The table lists the minimum direct gaps of 11 crystals of four elements, calculated with LDA in Quantum ESPRESSO 7.5. These calculations used structures relaxed in advance with PBE. The mean atomic mass given in the table derives from the formula alone.

| crystal | structure | minimum direct gap (eV) | mean atomic mass (u) |
|---|---|---|---|
| Sc2AlIn3N6 | Cm | 1.3 | 45.4 |
| Ba2Hf3PbO9 | P4/mmm | 3.3 | 77.4 |
| LaYGa2O6 | R32 | 3.4 | 46.3 |
| Li2TaNbO6 | Cm | 3.2 | 38.4 |
| Ba2NbAlO6 | P4/mmm | 0.8 | 49.1 |
| Sr2HfTiO6 | Amm2 | 3.2 | 49.8 |
| YScGaN3 | C2/c | 0.9 | 40.9 |
| LaYAl2O6 | R32 | 4.5 | 37.8 |
| Y2Sc3InN6 | Cm | 0.5 | 42.6 |
| ZrSnPb2O6 | P4/mmm | 2.3 | 72.0 |
| Na2TaNbO6 | Amm2 | 2.5 | 41.6 |

Of the crystals listed, LaYAl2O6 has the largest minimum direct gap (4.5 eV) and Y2Sc3InN6 the smallest (0.5 eV). Among the crystals listed, the mean atomic mass gives no clear indication of the minimum direct gap. Some of the crystals considered exist only on paper, and calculations of this type do not show whether all of them can be produced.